This memo covers 16 films that contain oxygen. For each, ionisation energy, minimum direct gap and electron affinity were calculated with HSE06@PBE, using GPAW. All geometries come from a prior relaxation with PBE.

```
crystal          crystal structure    film  ionisation energy (eV)  minimum direct gap (eV)  electron affinity (eV)
Mg3ZnO4(100)                I4/mmm   6.4 Å                    6.24                    4.520                    2.31
La2O3(0001)                  P-3m1   6.2 Å                    6.74                    5.469                    1.35
Li2AlGaO4(010)                C2/m   7.2 Å                    7.16                    4.230                    2.93
InGaZnO4(11-20)                R3m   5.0 Å                    7.18                    2.690                    4.55
Zn3SO2(100)                   Imm2   6.9 Å                    7.31                    3.256                    4.07
In2O3(010)                    Pbcn   5.6 Å                    7.59                    1.889                    5.70
Y2Si2O7(110)                  C2/m  16.3 Å                    7.64                    5.895                    1.74
SnO2(001)                   rutile   8.1 Å                    7.87                    1.940                    5.94
MgSiO3(100)                   C2/m  20.8 Å                    7.96                    4.971                    3.01
InHO2(100)                  Pmn2_1   6.7 Å                    8.05                    3.180                    4.92
MoPbO4(001)                 I4_1/a  12.3 Å                    8.10                    4.247                    3.91
AlGaO3(11-20)                  R3c   4.9 Å                    8.13                    3.525                    4.61
BaWO4(001)                  I4_1/a  12.9 Å                    8.14                    6.273                    1.87
CdMoSnO6(11-20)               P312   8.0 Å                    8.58                    3.501                    5.08
In2Si2O7(110)                 C2/m  15.7 Å                    8.64                    4.080                    4.73
SiGeO4(010)               P2_12_12   4.7 Å                    9.04                    5.643                    3.40
```

The electron affinity ranges from 1.35 eV for La2O3(0001) to 5.94 eV for SnO2(001). The trend is negative. Crystals whose electron affinity is larger usually show a smaller minimum direct gap. An exception: CdMoSnO6(11-20) has a larger electron affinity than InGaZnO4(11-20) (5.08 eV, 4.55 eV), but a larger minimum direct gap (3.501 eV, 2.690 eV). The 4 crystals that contain indium have a mean electron affinity of 4.97 eV. The others average 3.35 eV.